## Computed band gaps across a set of crystals that contain gallium

Using VASP, the band gaps of the 16 crystals that contain gallium collected in this table were computed with HSE06. Prior to computing the properties, each structure was relaxed with PBE. Unlike the other columns, the mean atomic mass comes from the formula alone, not from the calculations.

```
crystal	structure	mean atomic mass (u)	band gap (eV)
ScAl2Ga2N5	P1	30.84	3.221
Sc3GaN4	Pmm2	32.58	2.233
Al2GaInO6	P-6m2	33.45	3.348
GaN	rock salt	41.87	1.634
Sc3GaIn2N6	R3	43.19	2.599
InGaZnO4	R3m	44.85	2.757
Ga3InP4	P3m1	55.99	1.628
GaAl3As4	P-43m	56.29	1.827
GaInP2	Cm	61.62	1.530
GaIn2P3	I-4m2	65.38	1.484
GaIn2P3	P3m1	65.38	1.248
Al2Ga2SbAs3	R3m	67.49	0.423
AlGaIn2As3P	R3m	72.76	0.725
GaIn2As2P	I-4m2	80.03	0.640
AlGa2Sb2As	Cm	80.81	0.702
Ga2In4Sb3As3	P-4m2	99.06	0.000
```

With 3.348 eV, Al2GaInO6 shows the largest band gap in the table, while the smallest band gap, 0.000 eV, belongs to Ga2In4Sb3As3. Crystals with a larger band gap tend to have a lower mean atomic mass. This does not hold for InGaZnO4 compared with Sc3GaN4. With a larger band gap, 2.757 eV versus 2.233 eV, InGaZnO4 nonetheless has a higher mean atomic mass, 44.85 u versus 32.58 u. Likewise, AlGa2Sb2As shows the larger band gap when compared with Al2Ga2SbAs3 (0.702 eV and 0.423 eV, respectively), but its mean atomic mass is higher (80.81 u against 67.49 u).